## Calculated surface energy and mean nearest-neighbour distance of films with (001) faces that contain oxygen

The table lists the calculated surface energy and mean nearest-neighbour distance of 13 films with (001) faces that contain oxygen. All values were obtained with PET-MAD-S 1.6 in UPET.

| crystal | crystal structure | film | surface energy (J/m²) | mean nearest-neighbour distance (Å) |
|---|---|---|---|---|
| LaRhO3(001) | Pnma | 8.1 Å | 1.5 | 2.083 |
| LaNbO4(001) | I4_1/a | 11.7 Å | 0.8 | 1.955 |
| HfTiO4(001) | P2/c | 10.2 Å | 1.3 | 1.940 |
| TaNO(001) | C2/m | 19.3 Å | 1.2 | 1.938 |
| IrO2(001) | rutile | 7.9 Å | 2.9 | 1.924 |
| CaWO4(001) | I4_1/a | 5.8 Å | 0.5 | 1.869 |
| TiO2(001) | P2_1/c | 7.5 Å | 0.8 | 1.828 |
| VO2(001) | rutile | 4.1 Å | 1.5 | 1.803 |
| YAsO4(001) | I4_1/a | 8.4 Å | 0.9 | 1.798 |
| LiAlO2(001) | P4_12_12 | 7.8 Å | 1.8 | 1.751 |
| SiGeO4(001) | P2_1 | 7.0 Å | 1.7 | 1.620 |
| SiO2(001) | P4_12_12 | 6.8 Å | 2.2 | 1.575 |
| PbCO3(001) | Pnma | 8.6 Å | 0.3 | 1.529 |

With 2.083 Å, LaRhO3(001) has the largest mean nearest-neighbour distance of all crystals in the table, whereas the mean nearest-neighbour distance of PbCO3(001) is smallest, at 1.529 Å. Within this set, the surface energies and mean nearest-neighbour distances show no evident correlation.